# Computed values of formation energy and mean nearest-neighbour distance across crystals that contain zirconium

The table below lists the formation energy and mean nearest-neighbour distance of 17 crystals that contain zirconium, calculated with PET-OMat-S in UPET. The column for mean atomic mass is computed from the formula of each crystal and is independent of the method used.

| crystal | structure | formation energy (eV/atom) | mean nearest-neighbour distance (Å) | mean atomic mass (u) |
|---|---|---|---|---|
| ZrVW | Imma | -0.08 | 2.797 | 108.67 |
| ZrMnCrOs | I-4m2 | 0.01 | 2.681 | 97.10 |
| ZrTaN | P4/nmm | -0.79 | 2.230 | 95.39 |
| ZrHf3Mn8 | P3m1 | -0.29 | 2.570 | 88.85 |
| ZrW3N4 | P3m1 | -0.33 | 1.991 | 87.35 |
| ZrGa2 | Cmmm | -0.57 | 2.793 | 76.89 |
| Zr2VRu3Si3 | Amm2 | -0.77 | 2.527 | 68.98 |
| ZrMn2 | cubic Laves | -0.24 | 2.627 | 67.03 |
| Zr2TiAl | Heusler | -0.15 | 2.958 | 64.32 |
| Zr3HfN4 | P-3m1 | -1.77 | 2.288 | 63.52 |
| Zr3AlN | Cmcm | -1.02 | 2.394 | 62.93 |
| Zr2HfTi4NbSi8 | Pmm2 | -0.49 | 2.629 | 54.37 |
| ZrHfAl6 | I4mm | -0.43 | 2.835 | 53.95 |
| ZrTiN2 | P3m1 | -1.75 | 2.200 | 41.78 |
| ZrTiN2 | C2/m | -1.75 | 2.167 | 41.78 |
| CaZrAl8 | C2/m | -0.15 | 2.748 | 34.72 |
| LiMg14Zr | Amm2 | 0.03 | 3.107 | 27.40 |

No crystal in the table exceeds the mean nearest-neighbour distance of LiMg14Zr, which is 3.107 Å, and none falls below that of ZrW3N4, which is 1.991 Å. Crystals with a higher formation energy tend to have a larger mean nearest-neighbour distance as well, although the relation is not strict. One departure from the trend concerns ZrW3N4 and Zr3AlN. With a formation energy of -0.33 eV/atom, ZrW3N4 lies above Zr3AlN at -1.02 eV/atom, but its mean nearest-neighbour distance, 1.991 Å, is smaller than that of Zr3AlN, 2.394 Å.